# Table of crystals of space group P-62m with densities of states near the Fermi level

We calculated the densities of states near the Fermi level of 6 crystals of space group P-62m. The method was optB88-vdW. The calculations ran in VASP 6.6.1. The atomic positions and cells had already been relaxed with r2SCAN. The column with the mean atomic mass needs no calculation. The formula determines it.

| crystal | DOS within 0.2 eV of the Fermi level (states/eV per atom) | mean atomic mass (u) |
|---|---|---|
| Ti5Nb | 1.6 | 55.37 |
| Ti5V | 1.6 | 48.38 |
| Ti5Ta | 1.6 | 70.05 |
| ZrTi5 | 1.2 | 55.09 |
| TiWGe | 0.9 | 101.45 |
| LuInPd | 0.6 | 132.07 |

Crystals with a higher density of states near the Fermi level mostly have a lower mean atomic mass. Compare Ti5Ta with ZrTi5. Ti5Ta has a density of states near the Fermi level of 1.6 states/eV per atom, ZrTi5 one of 1.2 states/eV per atom. Still, Ti5Ta has a higher mean atomic mass, with 70.05 u against 55.09 u.